For 13 crystals of space group P-6m2, the net spin moment per atom and lattice parameter a were calculated with rev-vdW-DF2 in VASP 6.6.1. The results are listed in the table below.

```
crystal    net moment per atom (μB)   a (Å)
ReSnTe2S2                      0.03  3.6357
TiReMo2S8                      0.05  3.2176
ReMoTe4                        0.06  3.5885
VWS4                           0.12  3.1660
VSbS4                          0.12  3.3704
VMoTe4                         0.14  3.5586
VReSe4                         0.16  3.3369
NbFeSe4                        0.25  3.3911
TaFeTe4                        0.28  3.6309
MoSbF                          0.33  3.1407
TaCrTe4                        0.34  3.6665
CrWSb2Cl2                      0.67  3.3165
VCrN2Cl2                       0.75  3.2142
```

No crystal in the table exceeds the net spin moment per atom of VCrN2Cl2, which is 0.75 μB, and none falls below that of ReSnTe2S2, which is 0.03 μB. Knowing the lattice parameter a of a crystal in this table does not allow a useful estimate of its net spin moment per atom. Similar lattice parameters a do not imply similar net spin moments per atom. VReSe4 has a lattice parameter a of 3.3369 Å and CrWSb2Cl2 one of 3.3165 Å, yet their net spin moments per atom are 0.16 μB and 0.67 μB.

Whether every crystal listed here can actually be made is not settled by such calculations, and some are known only on paper.